The mean nearest-neighbour distance, formation energy and lattice parameter b in this table rest on calculations with PBE in VASP 6.6.1 and cover 12 crystals of space group P2_1/c that contain antimony.

```
crystal    mean nearest-neighbour distance (Å)  formation energy (eV/atom)   b (Å)
Na2TaSbO6                                 2.07                      -2.122  5.5582
Ca2VSbO6                                  2.08                      -2.371  5.4762
Ba2Sb2O5                                  2.15                      -2.071  7.5944
CoSb2                                     2.54                      -0.171  6.4107
CoAgSb4                                   2.56                       0.000  6.5691
CdCoSb4                                   2.60                       0.022  6.6099
CdNiSb4                                   2.63                      -0.007  6.6393
RuSb4                                     2.68                       0.005  5.7014
ZnSb4                                     2.77                       0.078  5.9229
HgSb4                                     2.84                       0.063  5.5164
CdSb4                                     2.88                       0.045  6.0275
NaSb                                      3.07                      -0.330  6.4087
```

The table places ZnSb4 at the top in formation energy with 0.078 eV/atom and Ca2VSbO6 at the bottom with -2.371 eV/atom. A larger mean nearest-neighbour distance generally goes along with a higher formation energy in this table, although the trend is not strict. Compared with CdCoSb4, NaSb has a larger mean nearest-neighbour distance (3.07 Å against 2.60 Å) and still a formation energy that is lower (-0.330 eV/atom against 0.022 eV/atom). In the series ZnSb4 0.078 eV/atom, CdSb4 0.045 eV/atom, HgSb4 0.063 eV/atom, one element moves down its group of the periodic table, but the formation energy does not change in one direction throughout. Among the crystals that contain oxygen, 3 in number, the formation energy averages -2.188 eV/atom. Among the rest it averages -0.033 eV/atom.